This table records the defect formation energy and gap between filled and empty levels obtained for 8 calcium interstitials. All values were calculated with PBE in VASP.

```
crystal	crystal structure	defect	defect formation energy (eV)	gap between filled and empty levels (eV)
CaS	R-3m	Ca interstitial, +1.2% biaxial strain in the (111) plane, cell of 33 atoms	4.17	0.00
CaV2O6	C2/m	Ca interstitial, cell of 28 atoms	-3.32	0.00
CaGa2P2	P6_3/mmc	Ca interstitial, cell of 31 atoms	0.92	0.00
CaTe	rock salt	Ca interstitial, cell of 33 atoms	6.47	0.00
CaAgP	P-62m	Ca interstitial, cell of 28 atoms	4.38	0.32
Ca2Mg4AsN3	Cm	Ca interstitial, cell of 51 atoms	2.26	0.44
CaF2	fluorite	Ca interstitial, cell of 25 atoms	16.32	0.87
KCaCO3F	P-6m2	Ca interstitial, cell of 29 atoms	1.83	1.62
```

No clear relation between defect formation energy and gap between filled and empty levels was seen in this table.